Listed here are 9 crystals that contain barium with their effective hole mass and formation energy, all calculated with SCAN using VASP 6.6.1. Calculations of this kind do not show whether all of these crystals can be made, and some of them exist only on paper.

| crystal | hole mass (mₑ) | formation energy (eV/atom) |
|---|---|---|
| BaTiAl2O6 (P4/mmm) | 1.879 | −2.909 |
| BaNbAsO6 (P312) | 1.537 | −2.464 |
| BaMgC4 (Cmmm) | 1.326 | 0.214 |
| BaNa2SiS4 (I-42m) | 1.304 | −1.552 |
| BaZrAl2O6 (R32) | 1.044 | −3.257 |
| BaNa2SiSe4 (I-42m) | 1.028 | −1.353 |
| BaNa2SiTe4 (I-42m) | 0.730 | −0.977 |
| Ba3SnO4 (Amm2) | 0.704 | −2.523 |
| BaTiS3 (R3m) | 0.535 | −1.903 |

In this table the formation energy and the effective hole mass show no clear relation. Down the group the effective hole mass decreases without interruption (BaNa2SiS4 1.304 mₑ, BaNa2SiSe4 1.028 mₑ, BaNa2SiTe4 0.730 mₑ). The largest effective hole mass in the table belongs to BaTiAl2O6, at 1.879 mₑ, and the smallest to BaTiS3, at 0.535 mₑ.